Table of computed substitution energy, distance to the site's neighbours and change in volume per atom for point defects in crystals that contain selenium

The following table presents the substitution energy, distance to the site's neighbours and change in volume per atom of 9 point defects in crystals that contain selenium, as calculated with PBE+D3(BJ) using VASP 6.6.1.

```
crystal	crystal structure	defect	substitution energy (eV)	mean distance to neighbours (Å)	change in volume (%)
ZrHfSe2S2	Pm	Sb-doped, cell of 24 atoms	2.5	2.9141	-0.43
SnSeS	Cm	Br-doped, cell of 24 atoms	-0.4	2.8874	1.72
GaInSeS	P3m1	Pb-doped, cell of 32 atoms	1.5	2.7271	2.75
PtSe2	CdI2 type	Sb-doped, cell of 27 atoms	-0.1	2.6465	1.27
GaIn3Se2S2	P3m1	As-doped, cell of 32 atoms	1.8	2.6157	-0.73
Mo4Te3Se2S3	P3m1	Re-doped, cell of 36 atoms	1.2	2.6091	-0.59
HfPtSe2S2	Pm	P-doped, cell of 24 atoms	1.7	2.5752	-1.48
PtSnSe4	P-3m1	P-doped, cell of 24 atoms	0.5	2.4011	-2.12
Sn4SeS7	Pm	N-doped, cell of 24 atoms	3.0	2.2241	-1.51
```

Crystals with a larger change in volume per atom generally have a larger distance to the site's neighbours as well, although the relation is not strict. Pb-doped GaInSeS and Sb-doped ZrHfSe2S2 do not follow the tendency. The change in volume per atom is 2.75 % for Pb-doped GaInSeS and -0.43 % for Sb-doped ZrHfSe2S2, so larger for Pb-doped GaInSeS, while the distance to the site's neighbours of Pb-doped GaInSeS (2.7271 Å) is smaller than that of Sb-doped ZrHfSe2S2 (2.9141 Å). The values of the distance to the site's neighbours span the interval between 2.2241 Å, found for N-doped Sn4SeS7, and 2.9141 Å, found for Sb-doped ZrHfSe2S2. The defect energies apply to neutral defects and are referenced to atoms exchanged with the pure elements.